Calculated substitution energy and distance to the site's neighbours for point defects in crystals that contain selenium

Here are calculated values for 15 point defects in crystals that contain selenium, covering substitution energy and distance to the site's neighbours, obtained with PBE using the unnamed code.

```
crystal       crystal structure                                                                defect  substitution energy (eV)  mean distance to neighbours (Å)
PbSe                  rock salt                                             P-doped, cell of 32 atoms                     1.878                             2.98
Ga4FeAgSe8                   C2                                            As-doped, cell of 28 atoms                     0.967                             2.46
MgZnSe2                    P3m1                                            Cu-doped, cell of 36 atoms                     1.793                             2.47
AlGaCu2Se4                  I-4                                            Bi-doped, cell of 32 atoms                     2.180                             2.66
Zn2Cd2Te3Se                 R3m                                            As-doped, cell of 32 atoms                     1.732                             2.60
Sb4Te4SeS                    P1                                            Bi-doped, cell of 30 atoms                     0.495                             3.06
WMoSe4                        –                                     Sb-doped, sheet, cell of 36 atoms                     3.962                             2.74
GaCuSeS                      Cc  Cl-doped, +0.75% biaxial strain in the (001) plane, cell of 32 atoms                     1.114                             2.70
CdHgTeSe                    R3m                                            Cl-doped, cell of 28 atoms                     0.028                             3.05
GaSe                          –                                     As-doped, sheet, cell of 36 atoms                     1.649                             2.43
SnPb2Se3                  P-3m1                                            In-doped, cell of 24 atoms                     0.237                             3.00
Cd3Hg2Se2S3                 R3m                                             I-doped, cell of 40 atoms                     0.590                             3.01
Mg4ZnHgSe2S4                 Cm                                             I-doped, cell of 24 atoms                     1.760                             2.94
ScSe                     I4/mmm    I-doped, −1.6% biaxial strain in the (001) plane, cell of 32 atoms                     2.650                             2.94
Na3SbSeS3                   R3m                                            Mo-doped, cell of 32 atoms                    -0.554                             2.29
```

There is no obvious connection between the substitution energy and the distance to the site's neighbours across these crystals. For the 5 crystals that contain sulfur, the mean substitution energy is 0.681 eV. The rest of the table averages 1.708 eV. The defects are neutral, and their energies refer to atoms exchanged with the pure elements.